Mean nearest-neighbour distance, surface energy, electron affinity and band gap of films with (11-20) faces from calculation

Calculations with PBE in VASP 6.6.1 supplied the mean nearest-neighbour distance, surface energy, electron affinity and band gap shown here for 13 films with (11-20) faces.

```json
[
  {"crystal": "CdTe(11-20)", "crystal structure": "wurtzite", "film": "4.7 Å", "mean nearest-neighbour distance (Å)": 2.78, "surface energy (J/m²)": 0.150, "electron affinity (eV)": 3.378, "band gap (eV)": 2.205},
  {"crystal": "InCuTe2(11-20)", "crystal structure": "P3m1", "film": "8.8 Å", "mean nearest-neighbour distance (Å)": 2.62, "surface energy (J/m²)": 0.210, "electron affinity (eV)": 4.273, "band gap (eV)": 0.271},
  {"crystal": "Mg2AsI(11-20)", "crystal structure": "R3m", "film": "11.2 Å", "mean nearest-neighbour distance (Å)": 2.61, "surface energy (J/m²)": 0.294, "electron affinity (eV)": 3.704, "band gap (eV)": 1.229},
  {"crystal": "Al3Sb2As(11-20)", "crystal structure": "P3m1", "film": "6.4 Å", "mean nearest-neighbour distance (Å)": 2.58, "surface energy (J/m²)": 0.575, "electron affinity (eV)": 4.894, "band gap (eV)": 0.154},
  {"crystal": "AlInSbP(11-20)", "crystal structure": "P3m1", "film": "8.5 Å", "mean nearest-neighbour distance (Å)": 2.51, "surface energy (J/m²)": 0.216, "electron affinity (eV)": 3.931, "band gap (eV)": 0.935},
  {"crystal": "Ga2BiP(11-20)", "crystal structure": "R3m", "film": "8.4 Å", "mean nearest-neighbour distance (Å)": 2.48, "surface energy (J/m²)": 0.274, "electron affinity (eV)": 3.811, "band gap (eV)": 0.655},
  {"crystal": "Mg4CdS5(11-20)", "crystal structure": "R3m", "film": "6.1 Å", "mean nearest-neighbour distance (Å)": 2.41, "surface energy (J/m²)": 0.543, "electron affinity (eV)": 3.373, "band gap (eV)": 2.655},
  {"crystal": "Al2Ga3As3P2(11-20)", "crystal structure": "R3m", "film": "8.0 Å", "mean nearest-neighbour distance (Å)": 2.41, "surface energy (J/m²)": 0.657, "electron affinity (eV)": 4.088, "band gap (eV)": 1.147},
  {"crystal": "GaInP2(11-20)", "crystal structure": "R3m", "film": "4.1 Å", "mean nearest-neighbour distance (Å)": 2.37, "surface energy (J/m²)": 0.466, "electron affinity (eV)": 3.618, "band gap (eV)": 1.909},
  {"crystal": "InBBiAs(11-20)", "crystal structure": "R3m", "film": "8.3 Å", "mean nearest-neighbour distance (Å)": 2.28, "surface energy (J/m²)": 0.331, "electron affinity (eV)": 4.035, "band gap (eV)": 0.400},
  {"crystal": "Ga3B2SbAs4(11-20)", "crystal structure": "R3m", "film": "3.9 Å", "mean nearest-neighbour distance (Å)": 2.24, "surface energy (J/m²)": 0.201, "electron affinity (eV)": 3.962, "band gap (eV)": 1.294},
  {"crystal": "MgZrN2(11-20)", "crystal structure": "R-3m", "film": "9.7 Å", "mean nearest-neighbour distance (Å)": 2.11, "surface energy (J/m²)": 2.308, "electron affinity (eV)": 2.544, "band gap (eV)": 1.369},
  {"crystal": "GaAl3N4(11-20)", "crystal structure": "R-3m", "film": "5.8 Å", "mean nearest-neighbour distance (Å)": 1.92, "surface energy (J/m²)": 2.508, "electron affinity (eV)": 4.405, "band gap (eV)": 0.269}
]
```

Sorting by electron affinity shows a tendency: the larger the electron affinity, the smaller the band gap, with some departures. Consider CdTe(11-20) and MgZrN2(11-20). Although the electron affinity of CdTe(11-20) is larger (3.378 eV against 2.544 eV), its band gap is larger: 2.205 eV against 1.369 eV. Mean band gap: 1.751 eV for the 3 crystals that contain magnesium, 0.924 eV for the others.